Below are the band gaps of 19 crystals of space group Cmmm that contain oxygen. They were calculated with GPAW 26.7.0, using HSE06@PBE. These calculations started from structures that had already been relaxed with PBEsol. Unlike the other columns, the mean atomic mass was obtained from the formula alone.

```
crystal	band gap (eV)	mean atomic mass (u)
W2TeO9	2.28	53
Si3SnO8	5.39	28
Zr3HfO8	5.42	48
Zr2HfPb3O9	3.55	75
BiSbO4	1.91	66
LaNbO4	3.91	49
SiGe3O8	4.16	31
La2YTaO7	4.88	60
TaSbO4	1.82	61
MgZnO2	3.76	30
TaAsO4	1.85	53
NbSbO4	1.41	46
GeSnO4	2.76	43
YNbO4	4.31	41
TaBiO4	3.07	76
BaSrHf2O6	5.38	68
W2MoO9	1.86	51
SiTeO4	1.02	37
SrLi2TaNbO7	3.77	41
```

The calculated band gap was largest for Zr3HfO8 (5.42 eV) and smallest for SiTeO4 (1.02 eV). In these results, mean atomic mass and band gap did not appear to be related in any clear way. A similar mean atomic mass did not mean a similar band gap: La2YTaO7 and TaSbO4 had 60 u and 61 u, yet 4.88 eV and 1.82 eV.